This table contains volume per atom, density of states near the Fermi level and formation energy of 10 crystals that contain palladium, computed at the PBE+D3(BJ) level with VASP.

| crystal | volume per atom (Å³) | DOS within 0.2 eV of the Fermi level (states/eV per atom) | formation energy (eV/atom) |
|---|---|---|---|
| Pd2SnTe4Se2 (P3m1) | 24.1 | 0.46 | −0.2525 |
| PdPt3Te4 (Cm) | 22.2 | 0.51 | −0.3004 |
| AlPd3Bi2Cl2 (I-4m2) | 21.8 | 0.32 | −0.4847 |
| Ta2PdSe4S2 (C2/m) | 20.6 | 0.19 | −0.7532 |
| Ta2PdSe4S2 (Cm) | 20.4 | 0.15 | −0.7670 |
| AlGa2Pd3I2 (I-4m2) | 20.3 | 0.30 | −0.5076 |
| TiPdMoSe6 (Cm) | 20.1 | 0.25 | −0.5978 |
| Pd3TeSe5 (P3m1) | 20.0 | 0.43 | −0.3051 |
| Nb2PdS3O3 (Cm) | 15.7 | 0.13 | −1.3910 |
| PdP2 (I4/mmm) | 14.5 | 0.52 | 0.1422 |

In general, the formation energy is higher where the density of states near the Fermi level is higher. An exception is seen for PdPt3Te4 and Pd2SnTe4Se2: PdPt3Te4 has the higher density of states near the Fermi level of the two (0.51 states/eV per atom against 0.46 states/eV per atom), yet its formation energy is lower (−0.3004 eV/atom against −0.2525 eV/atom). At the top of the range in density of states near the Fermi level stands PdP2 with 0.52 states/eV per atom. At the bottom stands Nb2PdS3O3 with 0.13 states/eV per atom.